**Computed density, mean nearest-neighbour distance, density of states near the Fermi level and bulk modulus for crystals with the rock-salt structure**

Here are 12 crystals with the rock-salt structure. Their density, mean nearest-neighbour distance, density of states near the Fermi level and bulk modulus were calculated with PBEsol in VASP.

<table>
<tr><th>crystal</th><th>density (g/cm³)</th><th>mean nearest-neighbour distance (Å)</th><th>DOS within 0.2 eV of the Fermi level (states/eV per atom)</th><th>bulk modulus (GPa)</th></tr>
<tr><td>MnO</td><td>5.76</td><td>2.171</td><td>0.52</td><td>116</td></tr>
<tr><td>WC</td><td>15.81</td><td>2.175</td><td>0.54</td><td>392</td></tr>
<tr><td>CoS</td><td>6.23</td><td>2.297</td><td>1.16</td><td>176</td></tr>
<tr><td>SnN</td><td>7.79</td><td>2.418</td><td>0.46</td><td>146</td></tr>
<tr><td>ZrB</td><td>5.89</td><td>2.432</td><td>0.58</td><td>170</td></tr>
<tr><td>AuS</td><td>10.98</td><td>2.587</td><td>0.44</td><td>126</td></tr>
<tr><td>ZrSi</td><td>5.19</td><td>2.672</td><td>0.25</td><td>121</td></tr>
<tr><td>RhTe</td><td>9.77</td><td>2.696</td><td>0.79</td><td>139</td></tr>
<tr><td>HgS</td><td>9.47</td><td>2.732</td><td>0.46</td><td>82</td></tr>
<tr><td>CeS</td><td>6.52</td><td>2.799</td><td>2.61</td><td>100</td></tr>
<tr><td>SnAs</td><td>6.89</td><td>2.858</td><td>0.32</td><td>74</td></tr>
<tr><td>AlTe</td><td>5.28</td><td>2.896</td><td>0.44</td><td>60</td></tr>
</table>

A larger mean nearest-neighbour distance usually goes with a lower bulk modulus. ZrB and MnO go against this: ZrB has the larger mean nearest-neighbour distance (2.432 Å vs 2.171 Å), yet its bulk modulus is higher (170 GPa vs 116 GPa). Similar mean nearest-neighbour distance does not mean similar bulk modulus: MnO and WC have 2.171 Å and 2.175 Å, but 116 GPa and 392 GPa. AlTe tops the table in mean nearest-neighbour distance with 2.896 Å, while MnO sits at the bottom with 2.171 Å.